Worked example: surface energy and work function of films with (11-20) faces

For 8 films with (11-20) faces, the surface energy and work function are given in the following table. The values were obtained from calculations with PBEsol in GPAW.

| crystal | crystal structure | film | surface energy (J/m²) | work function (eV) |
|---|---|---|---|---|
| B3AsP2(11-20) | P3m1 | 4.9 Å | 2.0 | 5.7 |
| AlAs(11-20) | NiAs type | 9.4 Å | 0.9 | 5.1 |
| PdTeSe(11-20) | P3m1 | 5.8 Å | 0.7 | 5.0 |
| Co2NiSi6(11-20) | P-3m1 | 5.6 Å | 1.9 | 4.9 |
| IrRuSi4(11-20) | R-3m | 5.7 Å | 1.6 | 4.8 |
| HfWCN(11-20) | P3m1 | 5.9 Å | 3.1 | 4.1 |
| VN(11-20) | WC type | 5.4 Å | 3.6 | 4.1 |
| BaZnGaPt(11-20) | R3m | 4.4 Å | 0.8 | 2.7 |

The smallest work function in this set, 2.7 eV, belongs to BaZnGaPt(11-20), and the largest work function, 5.7 eV, belongs to B3AsP2(11-20). A clear link between surface energy and work function is not apparent in this set of crystals.